## Data set: effective electron mass, mean nearest-neighbour distance and density of crystals of three elements

The data set covers 8 crystals of three elements. For each of them the effective electron mass, mean nearest-neighbour distance and density were calculated in the unnamed code with HSE06, and the results are listed in the table.

```
crystal            electron mass (mₑ)  mean nearest-neighbour distance (Å)  density (g/cm³)
TeSeO6 (R-3)                    0.549                                 1.79             6.07
SrZn2O3 (Cmmm)                  0.352                                 2.04             5.25
ScInO3 (Pmn2_1)                 0.362                                 2.14             6.24
HfCdN2 (I4_1/amd)               0.234                                 2.21            10.42
Zn2HgSe3 (P1)                   0.140                                 2.48             6.92
Hg3PbSe4 (P-43m)                0.340                                 2.72             7.30
YCuTe2 (I-42d)                  1.132                                 2.73             5.02
CsSnCl3 (Pnma)                  0.856                                 2.86             3.55
```

The density is highest for HfCdN2, with 10.42 g/cm³, and lowest for CsSnCl3, with 3.55 g/cm³. A higher density mostly goes together with a smaller effective electron mass in this set, with some exceptions. Set against SrZn2O3, TeSeO6 breaks the pattern: with 6.07 g/cm³ its density is higher than the 5.25 g/cm³ of SrZn2O3, but with 0.549 mₑ its effective electron mass is larger than the 0.352 mₑ of SrZn2O3.